# A table of crystals of space group C2/m that contain nitrogen with their volume per atom, minimum direct gap and density

Calculations with PBE in Quantum ESPRESSO give the volume per atom, minimum direct gap and density for the 8 crystals of space group C2/m that contain nitrogen in the table below. The mean atomic mass column is read off the formula of each crystal and was not calculated.

| crystal | volume per atom (Å³) | minimum direct gap (eV) | density (g/cm³) | mean atomic mass (u) |
|---|---|---|---|---|
| LaYN2 | 16.78 | 0.2 | 6.33 | 64 |
| Y6GaInN8 | 13.90 | 1.0 | 6.20 | 52 |
| TaNO | 13.73 | 2.5 | 8.51 | 70 |
| YSc2In2N5 | 12.74 | 1.5 | 6.24 | 48 |
| YSc2Al2N5 | 11.03 | 1.6 | 4.56 | 30 |
| YSc2Al3N6 | 10.99 | 0.9 | 4.33 | 29 |
| Ge2N2O | 10.65 | 0.8 | 5.90 | 38 |
| Sc2Al2InN5 | 10.62 | 1.6 | 5.14 | 33 |

Knowing the volume per atom of a crystal in this table tells us little about its minimum direct gap. Of the crystals in the table, 5 contain yttrium. Their mean minimum direct gap is 1.0 eV, while that of the others is 1.6 eV. Take Y6GaInN8 and TaNO: their volumes per atom (13.90 Å³ and 13.73 Å³) are close, while their minimum direct gaps (1.0 eV and 2.5 eV) are clearly apart.